### Films with (10-10) faces: surface energy and mean nearest-neighbour distance

The following table collects the surface energy and mean nearest-neighbour distance for 13 films with (10-10) faces. Every entry comes from a calculation with PET-MAD-S 1.6 in UPET 0.3.1.

```json
[
  {"crystal": "GaN(10-10)", "crystal structure": "wurtzite", "film": "8.4 Å", "surface energy (J/m²)": 1.8, "mean nearest-neighbour distance (Å)": 1.87},
  {"crystal": "AlAgO2(10-10)", "crystal structure": "P6_3/mmc", "film": "12.5 Å", "surface energy (J/m²)": 1.0, "mean nearest-neighbour distance (Å)": 1.94},
  {"crystal": "Zr2HfN3(10-10)", "crystal structure": "P-3m1", "film": "5.5 Å", "surface energy (J/m²)": 2.6, "mean nearest-neighbour distance (Å)": 2.10},
  {"crystal": "NbN(10-10)", "crystal structure": "NiAs type", "film": "5.2 Å", "surface energy (J/m²)": 2.2, "mean nearest-neighbour distance (Å)": 2.12},
  {"crystal": "ZnSe(10-10)", "crystal structure": "wurtzite", "film": "6.9 Å", "surface energy (J/m²)": 0.4, "mean nearest-neighbour distance (Å)": 2.37},
  {"crystal": "Pd2Ge(10-10)", "crystal structure": "P-62m", "film": "5.8 Å", "surface energy (J/m²)": 1.4, "mean nearest-neighbour distance (Å)": 2.48},
  {"crystal": "NbAl2Ru3(10-10)", "crystal structure": "P-3m1", "film": "11.3 Å", "surface energy (J/m²)": 2.9, "mean nearest-neighbour distance (Å)": 2.57},
  {"crystal": "InAs(10-10)", "crystal structure": "wurtzite", "film": "11.2 Å", "surface energy (J/m²)": 0.5, "mean nearest-neighbour distance (Å)": 2.61},
  {"crystal": "TaW2(10-10)", "crystal structure": "P-3m1", "film": "15.8 Å", "surface energy (J/m²)": 3.5, "mean nearest-neighbour distance (Å)": 2.68},
  {"crystal": "ScAgGe(10-10)", "crystal structure": "P-62m", "film": "9.8 Å", "surface energy (J/m²)": 1.5, "mean nearest-neighbour distance (Å)": 2.69},
  {"crystal": "YRe2(10-10)", "crystal structure": "P6_3/mmc", "film": "14.1 Å", "surface energy (J/m²)": 2.3, "mean nearest-neighbour distance (Å)": 2.75},
  {"crystal": "PdBi(10-10)", "crystal structure": "NiAs type", "film": "14.7 Å", "surface energy (J/m²)": 0.7, "mean nearest-neighbour distance (Å)": 2.81},
  {"crystal": "Al(10-10)", "crystal structure": "hcp", "film": "7.4 Å", "surface energy (J/m²)": 1.0, "mean nearest-neighbour distance (Å)": 2.81}
]
```

The mean nearest-neighbour distance and the surface energy do not seem to follow each other here in any clear way. Look at TaW2(10-10) next to ScAgGe(10-10): a mean nearest-neighbour distance of 2.68 Å against 2.69 Å is hardly a difference, but a surface energy of 3.5 J/m² against 1.5 J/m² clearly is.